## Density of states near the Fermi level and degree of spin polarisation near the Fermi level for a set of crystals that contain platinum

We computed the density of states near the Fermi level and degree of spin polarisation near the Fermi level of 8 crystals that contain platinum with LAK in VASP 6.6.1. The values are listed below. We did not relax the structures again. They had already been relaxed with PBE.

| crystal | structure | DOS within 0.2 eV of the Fermi level (states/eV per atom) | degree of spin polarisation (%) |
|---|---|---|---|
| Fe3Pt | Cu3Au type | 0.884 | 77 |
| CoPt | P4/mmm | 0.727 | 64 |
| NiPt | P3m1 | 0.638 | 46 |
| Mn3Fe5Pt2 | R-3m | 0.608 | 65 |
| NiPt | P2 | 0.567 | 32 |
| MnFePd5Pt | Pmmm | 0.543 | 47 |
| FePtSb | P-62m | 0.519 | 36 |
| FePtP | P-62m | 0.320 | 33 |

The highest degree of spin polarisation near the Fermi level in the table belongs to Fe3Pt, with 77 %, and the lowest degree of spin polarisation near the Fermi level to NiPt (P2), with 32 %. Looking down the table, one sees that the degree of spin polarisation near the Fermi level mostly follows the density of states near the Fermi level: crystals with a higher density of states near the Fermi level usually have a higher degree of spin polarisation near the Fermi level. NiPt (P2) is an exception to this trend: its density of states near the Fermi level is higher than that of FePtSb (0.567 states/eV per atom against 0.519 states/eV per atom), yet its degree of spin polarisation near the Fermi level is lower (32 % against 36 %).